## Table of volume per atom and density for crystals of space group P-4m2

The table lists the volume per atom and density of 10 crystals of space group P-4m2. All values were calculated with PBEsol in the unnamed plane-wave code.

| crystal | volume per atom (Å³) | density (g/cm³) |
|---|---|---|
| Si3SnO8 | 19.512 | 2.347 |
| AlGa7P8 | 20.157 | 3.928 |
| MgZnO2 | 11.843 | 4.265 |
| AlGa2Sb4As | 30.016 | 5.037 |
| MgCdO2 | 13.862 | 5.053 |
| HgZnTe2 | 31.026 | 6.973 |
| MgHgO2 | 14.425 | 7.393 |
| Zr2NiPtGe2 | 17.858 | 9.011 |
| YScPt2Bi2 | 23.436 | 11.124 |
| FeNi3PtIr3 | 12.510 | 16.653 |

In this table, the volume per atom does not follow the density in any clear way. The density follows from two numbers: mean atomic mass and volume per atom. Take their ratio. With u and Å³, multiply by 1.6605 for g/cm³. Compare AlGa2Sb4As (density 5.037 g/cm³) with MgCdO2 (density 5.053 g/cm³). The density is nearly the same. The volume per atom is not: 30.016 Å³ against 13.862 Å³. Split the table into the 3 crystals that contain platinum and the rest. The mean density is 12.263 g/cm³ for the first group and 4.999 g/cm³ for the second. Consider MgZnO2 4.265 g/cm³, MgCdO2 5.053 g/cm³, MgHgO2 7.393 g/cm³. One element goes down a group from each crystal to the next. The density rises every time.